Calculations with PBE, performed in VASP 6.6.1, provide the mean nearest-neighbour distance, elastic constant C44 and transverse speed of sound of 9 crystals of four elements, which are shown in the table.

```
crystal,structure,mean nearest-neighbour distance (Å),C44 (GPa),transverse speed of sound (km/s)
Ba2LuNbO6,Fm-3m,2.225,79.4,3.519
Al3Ga2InSb6,P31m,2.705,21.4,2.370
LuAlGa2O6,R3,1.958,73.1,3.372
B4SbAsP2,R3m,2.016,109.4,5.187
Ba2HfTiO6,Fm-3m,2.194,103.4,3.766
ZrNiRuSi2,I-4m2,2.457,89.7,3.643
ZnCdSeS,P3m1,2.487,17.7,2.035
Rb2NaYF6,Fm-3m,2.392,16.8,2.277
LaYGa2O6,P-3m1,2.020,91.0,3.163
```

In general, the elastic constant C44 is higher where the transverse speed of sound is higher, with some exceptions. The comparison of Ba2LuNbO6 with LaYGa2O6 runs against this pattern. Although Ba2LuNbO6 has a higher transverse speed of sound (3.519 km/s versus 3.163 km/s), its elastic constant C44 of 79.4 GPa is lower than that of LaYGa2O6 (91.0 GPa). Of the crystals listed, 4 contain oxygen. Their mean elastic constant C44 is 86.7 GPa, while the mean for all others is 51.0 GPa. Of all the entries, Rb2NaYF6 shows the lowest elastic constant C44 and B4SbAsP2 the highest, with values of 16.8 GPa and 109.4 GPa respectively.